Table of crystals of space group P3m1 with their computed Young's modulus, lattice parameter a and minimum direct gap

What you see in the table are the Young's modulus, lattice parameter a and minimum direct gap of 6 crystals of space group P3m1, calculated with revPBE using SIESTA. Unlike the other columns, the mean atomic mass is fixed by the formula alone.

| crystal | Young's modulus (GPa) | mean atomic mass (u) | a (Å) | minimum direct gap (eV) |
|---|---|---|---|---|
| ZnSiN2 | 215 | 30.37 | 3.091 | 0.6 |
| YAlN2 | 119 | 35.98 | 3.505 | 2.3 |
| Al3As2P | 107 | 43.63 | 4.028 | 2.0 |
| Pb2SeS | 46 | 131.36 | 4.283 | 0.8 |
| MgCd3Se4 | 38 | 84.68 | 4.428 | 1.0 |
| MgCd3Te4 | 28 | 108.99 | 4.737 | 0.9 |

If you scan the Young's modulus column, the top value belongs to ZnSiN2 with 215 GPa and the bottom value to MgCd3Te4 with 28 GPa. Order the rows by lattice parameter a, and the Young's modulus column comes out sorted the other way round, without a single crystal out of place.